The table below lists the density, mean nearest-neighbour distance and lattice parameter b of 9 crystals of space group Amm2 that contain arsenic, as calculated with MACE-MPA-0+D3(BJ) in MACE. The mean atomic mass requires no calculation of the kind described above, since it is fixed by the formula.

```
crystal     density (g/cm³)  mean atomic mass (u)  mean nearest-neighbour distance (Å)  b (Å)
GaIn3As4                5.4                  89.2                                 2.56  8.512
AlIn3As4                5.2                  83.9                                 2.55  8.488
GaIn3As3P               5.2                  83.7                                 2.55  8.439
In4AsP3                 4.9                  78.4                                 2.57  8.439
GaIn3As2P2              5.0                  78.2                                 2.50  8.341
AlIn3As2P2              4.7                  72.9                                 2.49  8.343
Ga4AsP3                 4.4                  55.8                                 2.37  7.786
Al4AsP3                 2.8                  34.5                                 2.37  7.770
MgSiAs2O8               4.0                  27.5                                 1.74  6.464
```

The lattice parameter b is largest for GaIn3As4, which reaches 8.512 Å, and smallest for MgSiAs2O8, which has 6.464 Å. A general tendency may be observed here: the higher the mean atomic mass, the larger, as a rule, the lattice parameter b. One exception is GaIn3As2P2. Its mean atomic mass of 78.2 u exceeds the 72.9 u of AlIn3As2P2, while its lattice parameter b, at 8.341 Å, is smaller than that of AlIn3As2P2, at 8.343 Å.